### Table of formation energy and mean nearest-neighbour distance for crystals that contain iridium

Calculations with PBE in the unnamed code supplied the formation energy and mean nearest-neighbour distance shown below for 8 crystals that contain iridium. The column of mean atomic mass is fixed by the formula of each crystal and is not a computed result.

| crystal | formation energy (eV/atom) | mean nearest-neighbour distance (Å) | mean atomic mass (u) |
|---|---|---|---|
| IrO2 (rutile) | -0.79 | 1.9753 | 74.74 |
| Ni3Pd2PtIr2Si4 (Pm) | -0.55 | 2.3374 | 90.06 |
| Ni3Pd2Ir3Si4 (Pm) | -0.52 | 2.3417 | 89.83 |
| NiIr2Si6 (Immm) | -0.47 | 2.3943 | 67.96 |
| Ni3Cu3Ir2 (P2/m) | 0.08 | 2.5209 | 93.89 |
| Ir4SiGe (P-6m2) | -0.14 | 2.5344 | 144.93 |
| CoIrRu2 (P3m1) | 0.03 | 2.6008 | 113.32 |
| NiIr11 (P-6m2) | 0.07 | 2.6983 | 181.09 |

There is a general tendency for the formation energy to be higher in crystals with a larger mean nearest-neighbour distance. The tendency does not hold for CoIrRu2 and Ni3Cu3Ir2. With a mean nearest-neighbour distance of 2.6008 Å, CoIrRu2 exceeds Ni3Cu3Ir2 (2.5209 Å), while its formation energy of 0.03 eV/atom is lower than the 0.08 eV/atom of Ni3Cu3Ir2. At one end of the range stands Ni3Cu3Ir2, with a formation energy of 0.08 eV/atom. At the other stands IrO2, with -0.79 eV/atom.